Calculations with r2SCAN+D3(BJ) in VASP 6.6.1 give the c-axis phonon-limited electron mobility at 300 K, mean nearest-neighbour distance and band gap for the 11 crystals of two elements in the table below. The mobility also draws on other calculations: HSE06 bands from VASP, and GGA electron–phonon couplings from Quantum ESPRESSO.

```
crystal	structure	c-axis phonon-limited electron mobility at 300 K (cm²/(V s))	mean nearest-neighbour distance (Å)	band gap (eV)
ZnTe	R-3m	4.1	2.64	1.222
Sb2S3	P-3m1	16.6	2.70	0.619
HfSe2	CdI2 type	18.2	2.66	0.819
SnS2	CdI2 type	34.3	2.57	1.772
MgTe	R-3m	69.3	2.78	2.509
SnS2	P6_3mc	73.4	2.57	1.587
BS	R-3m	82.4	1.82	2.219
AlSe	R3m	113.0	2.44	1.506
BTe	R-3m	195.4	1.99	1.583
WS2	P6_3/mmc	211.9	2.41	1.125
InS	R3m	712.8	2.52	1.264
```

Of all the crystals in the table, InS has the highest c-axis phonon-limited electron mobility at 300 K, 712.8 cm²/(V s), and ZnTe the lowest, 4.1 cm²/(V s). As a rule of thumb, a larger mean nearest-neighbour distance goes with a lower c-axis phonon-limited electron mobility at 300 K in this table, with some exceptions. InS and BS go against the tendency. Although the mean nearest-neighbour distance of InS is larger (2.52 Å versus 1.82 Å), its c-axis phonon-limited electron mobility at 300 K is higher than that of BS (712.8 cm²/(V s) versus 82.4 cm²/(V s)).